Work function and net spin moment per atom of films that contain rhodium

The table below holds calculated values of work function and net spin moment per atom for 18 films that contain rhodium. All of them come from PBEsol runs in the unnamed code.

| crystal | crystal structure | film | work function (eV) | net moment per atom (μB) |
|---|---|---|---|---|
| KNaRhF6(10-10) | – | 10 Å, Na at the surface | 6.185 | 0.111 |
| CoRh2Ru(100) | – | 8 Å, Ru at the surface | 5.355 | 0.435 |
| CoPtRh2(001) | – | 8 Å, Pt at the surface | 5.331 | 0.706 |
| K2RhF6(10-10) | P-3m1 | 9.9 Å | 5.268 | 0.111 |
| CoRh(100) | – | 8 Å, Co at the surface | 5.190 | 1.225 |
| CoPt2Rh(010) | C2/m | 4.0 Å | 5.042 | 0.911 |
| Co2Rh(10-10) | P-3m1 | 6.7 Å | 4.970 | 1.259 |
| CoNiRh2(001) | – | 8 Å, Ni at the surface | 4.957 | 0.935 |
| MnCoRhSi(110) | – | 8 Å, Rh at the surface | 4.809 | 1.050 |
| AlFe2Rh(110) | – | 8 Å, Rh at the surface | 4.696 | 1.421 |
| VNi3Rh5(100) | – | 8 Å, Ni at the surface | 4.611 | 0.131 |
| CoRh4(311) | – | 11 Å, Co at the surface | 4.604 | 0.483 |
| Co2RhRu2(11-20) | R3m | 6.5 Å | 4.563 | 0.602 |
| TiMnRhGe(110) | F-43m | 12.6 Å | 4.463 | 0.207 |
| MnRhSb(110) | half-Heusler | 4.2 Å | 4.449 | 1.305 |
| CsKRhF6(10-10) | – | 10 Å, Cs at the surface | 4.410 | 0.111 |
| Ti3Mn3Rh3Ge2Sn(110) | – | 13 Å, Sn at the surface | 4.353 | 0.203 |
| Ti3Mn3Rh3Ge2Pb(110) | – | 13 Å, Pb at the surface | 4.113 | 0.200 |

MnRhSb(110) and CsKRhF6(10-10) have nearly the same work function (4.449 eV and 4.410 eV) but clearly different net spin moments per atom (1.305 μB and 0.111 μB). Knowing the work function tells us little about the net spin moment per atom here. The 3 crystals that contain fluorine have a mean net spin moment per atom of 0.111 μB, the others one of 0.738 μB.